Calculations with PET-OMAD-S in UPET gave mean nearest-neighbour distance and surface energy for 9 films that contain lead. The table collects the results.

| crystal | crystal structure | film | mean nearest-neighbour distance (Å) | surface energy (J/m²) |
|---|---|---|---|---|
| MgPb2(11-20) | P-6m2 | 6.9 Å | 3.07 | 0.4 |
| TaPbSe2(11-20) | P-6m2 | 8.5 Å | 2.64 | 0.9 |
| Pb5Te2Se3(100) | C2/m | 12.7 Å | 2.91 | 0.4 |
| SiGe2Pb(11-20) | P3m1 | 4.2 Å | 2.45 | 0.7 |
| PbTe(001) | rock salt | 12.9 Å | 3.05 | 0.2 |
| NaPb3(111) | Cu3Au type | 16.8 Å | 3.32 | 0.3 |
| LiCuPb(11-20) | P6_3/mmc | 9.3 Å | 2.71 | 0.7 |
| Cd2Pb3Te5(100) | C2/m | 19.2 Å | 2.96 | 0.4 |
| PbBi(001) | rock salt | 12.8 Å | 3.11 | 0.2 |

The mean nearest-neighbour distance and the surface energy tend to move in opposite directions in this table. One exception is NaPb3(111). Its mean nearest-neighbour distance of 3.32 Å exceeds the 3.05 Å of PbTe(001). Its surface energy, 0.3 J/m², is nevertheless higher than the 0.2 J/m² of PbTe(001). At 3.32 Å, NaPb3(111) has the largest mean nearest-neighbour distance in the table. At the other end stands SiGe2Pb(11-20), with 2.45 Å.